What follows is a table of 15 crystals of space group P3m1 that contain tin together with their density and formation energy. The values are not measured but calculated, using r2SCAN as implemented in GPAW 26.7.0.

```
crystal     density (g/cm³)  formation energy (eV/atom)
CuAgAuSn               10.2                       0.074
CuAuSn2                 9.9                      -0.082
AgSn                    8.5                       0.191
Y2MgAu2Sn               8.4                      -0.758
GeSn2Pb4C               7.6                       0.593
Ge3Sn2Pb3               6.9                       0.218
Y2MgAg2Sn               6.2                      -0.402
Ge3Sn2C7                5.8                       1.026
Ge11Sn5                 5.5                       0.067
Ge11Sn                  5.3                       0.026
Zn5SnTeSe5              5.2                      -0.523
Si5Sn3                  4.1                       0.169
Si7Ge3Sn2               3.9                       0.112
Si4GeSn                 3.7                       0.107
Si11Sn                  2.8                       0.074
```

In this table the formation energy does not follow the density in any evident manner. Grouping the crystals shows a mean density of 9.5 g/cm³ for the 3 that contain gold, set against 5.5 g/cm³ for all the others.